Formation energy, electron–phonon coupling constant and lattice parameter a of crystals of space group Pmma

The following table gathers 8 crystals of space group Pmma, together with their formation energy, electron–phonon coupling constant and lattice parameter a as calculated at the PBEsol level in the unnamed code.

```json
[
  {"crystal": "TiAl", "formation energy (eV/atom)": -0.3727, "electron–phonon coupling λ": 0.368, "a (Å)": 4.58},
  {"crystal": "PtMo", "formation energy (eV/atom)": -0.3596, "electron–phonon coupling λ": 0.518, "a (Å)": 4.46},
  {"crystal": "IrMo", "formation energy (eV/atom)": -0.3446, "electron–phonon coupling λ": 0.467, "a (Å)": 4.41},
  {"crystal": "IrW", "formation energy (eV/atom)": -0.3152, "electron–phonon coupling λ": 0.434, "a (Å)": 4.44},
  {"crystal": "Li2ZnAl", "formation energy (eV/atom)": -0.2172, "electron–phonon coupling λ": 0.301, "a (Å)": 4.35},
  {"crystal": "AlCu", "formation energy (eV/atom)": -0.1969, "electron–phonon coupling λ": 0.183, "a (Å)": 4.30},
  {"crystal": "TiIn", "formation energy (eV/atom)": -0.1532, "electron–phonon coupling λ": 0.361, "a (Å)": 4.85},
  {"crystal": "ZnCu", "formation energy (eV/atom)": -0.1031, "electron–phonon coupling λ": 0.261, "a (Å)": 4.20}
]
```

As for the electron–phonon coupling constant, the two ends of the range are marked by PtMo with 0.518 and by AlCu with 0.183. On the whole, the formation energy falls as the electron–phonon coupling constant rises: where the electron–phonon coupling constant is larger, the formation energy is usually lower. Not every pair follows the trend. Compare IrMo and TiAl: the electron–phonon coupling constant is 0.467 for IrMo and 0.368 for TiAl, while the formation energy is -0.3446 eV/atom and -0.3727 eV/atom, so here the formation energy is higher for the crystal whose electron–phonon coupling constant is larger. In electron–phonon coupling constant, TiAl and TiIn hardly differ (0.368 against 0.361). In formation energy, however, they do: -0.3727 eV/atom for TiAl, -0.1532 eV/atom for TiIn.